Band gaps across crystals that contain bromine

For 11 crystals that contain bromine, the band gaps were calculated with revTPSS using VASP 6.6.1, and the results are collected below. The structures used here come from an earlier relaxation with r2SCAN. The mean atomic mass in the table is not a calculated result. It follows directly from the formula.

| crystal | structure | mean atomic mass (u) | band gap (eV) |
|---|---|---|---|
| Cs3Mg3BrCl8 | Cm | 56 | 5.03 |
| Cs3Mg3Br5Cl4 | P-1 | 68 | 4.50 |
| Cs3Mg3Br7Cl2 | C2/m | 73 | 4.29 |
| CsMgBr3 | R-3m | 79 | 4.09 |
| MnH4BrClO2 | Cm | 23 | 2.18 |
| MnH4Br2O2 | C2/m | 28 | 2.12 |
| Rb6Br4O | R-3c | 77 | 1.96 |
| Cs2SnPbBr6 | Fm-3m | 107 | 1.14 |
| In2BrCl | Amm2 | 86 | 1.04 |
| InBr | Cmcm | 97 | 1.01 |
| Cs2InAgBr6 | Fm-3m | 97 | 0.40 |

A higher mean atomic mass tends to come with a smaller band gap in this table. Cs3Mg3Br5Cl4 and MnH4BrClO2 go against this: Cs3Mg3Br5Cl4 has a mean atomic mass of 68 u and MnH4BrClO2 one of 23 u, but the band gap is 4.50 eV for Cs3Mg3Br5Cl4 and 2.18 eV for MnH4BrClO2, so that of Cs3Mg3Br5Cl4 is larger. The 4 crystals that contain magnesium have a mean band gap of 4.48 eV, the others one of 1.41 eV. The band gap ranges from 0.40 eV for Cs2InAgBr6 up to 5.03 eV for Cs3Mg3BrCl8. These results do not settle whether each crystal can be made in practice, and some of the crystals are purely hypothetical.